Results for crystals with the cubic perovskite structure: effective electron mass, lattice parameter a and band gap

Listed below are 8 crystals with the cubic perovskite structure together with their effective electron mass, lattice parameter a and band gap. These values were obtained from r2SCAN+D3(BJ) calculations in VASP.

| crystal | electron mass (mₑ) | a (Å) | band gap (eV) |
|---|---|---|---|
| RbEuCl3 | 0.43 | 5.56 | 0.5 |
| CsCaF3 | 0.45 | 4.51 | 8.1 |
| RbSnCl3 | 0.16 | 5.49 | 0.8 |
| RbCdCl3 | 0.27 | 5.19 | 2.5 |
| CsSrF3 | 0.46 | 4.75 | 7.2 |
| RbPbCl3 | 0.27 | 5.60 | 2.3 |
| CsPbBr3 | 0.22 | 5.90 | 2.0 |
| CsPbF3 | 0.43 | 4.82 | 3.1 |

The data indicate that band gap and lattice parameter a tend to move in opposite directions. A larger band gap is mostly accompanied by a smaller lattice parameter a. The tendency is not followed by RbPbCl3 and RbSnCl3. Here RbPbCl3 has the larger band gap, 2.3 eV compared with 0.8 eV, while its lattice parameter a of 5.60 Å is larger than the value of 5.49 Å for RbSnCl3.

At 5.90 Å, the lattice parameter a of CsPbBr3 is the largest in this set. That of CsCaF3, at 4.51 Å, is the smallest. For the 3 crystals in the table that contain fluorine, the mean lattice parameter a amounts to 4.69 Å. The remaining crystals average 5.55 Å.